Density, minimum direct gap and volume per atom of crystals that contain indium

For 8 crystals that contain indium the calculated density, minimum direct gap and volume per atom are given below. The calculations used PBE and were run in Quantum ESPRESSO. The mean atomic masses were worked out from the formulas alone.

```
crystal            density (g/cm³)  minimum direct gap (eV)  mean atomic mass (u)  volume per atom (Å³)
ScInO3 (R-3c)                  5.5                      2.0                  41.6                 12.64
ScInO3 (P3m1)                  5.7                      2.1                  41.6                 12.13
AlInP2 (R3m)                   3.6                      1.4                  50.9                 23.48
LiInPt2F8 (I422)               7.1                      1.0                  55.3                 12.90
LuInO3 (P6_3/mmc)              8.1                      2.2                  67.6                 13.87
Lu2ScInN4 (R3m)                9.2                      1.7                  70.7                 12.75
AlIn4As2P3 (R3m)               4.6                      0.2                  72.9                 26.40
Al2InSbAs2 (Cm)                4.4                      0.6                  73.4                 27.46
```

The largest volume per atom in the table belongs to Al2InSbAs2 (27.46 Å³), the smallest to ScInO3 (P3m1) (12.13 Å³). Crystals with a larger volume per atom tend to have a higher mean atomic mass as well, though not in every case. The tendency does not hold for AlInP2 and Lu2ScInN4. Although AlInP2 has the larger volume per atom, 23.48 Å³ compared with 12.75 Å³, its mean atomic mass of 50.9 u is lower than the 70.7 u of Lu2ScInN4. LiInPt2F8 and Lu2ScInN4 are almost equal in volume per atom, at 12.90 Å³ and 12.75 Å³, but clearly apart in mean atomic mass, at 55.3 u and 70.7 u. Taking the 3 crystals that contain aluminium separately, their mean volume per atom comes to 25.78 Å³, while the others average 12.86 Å³.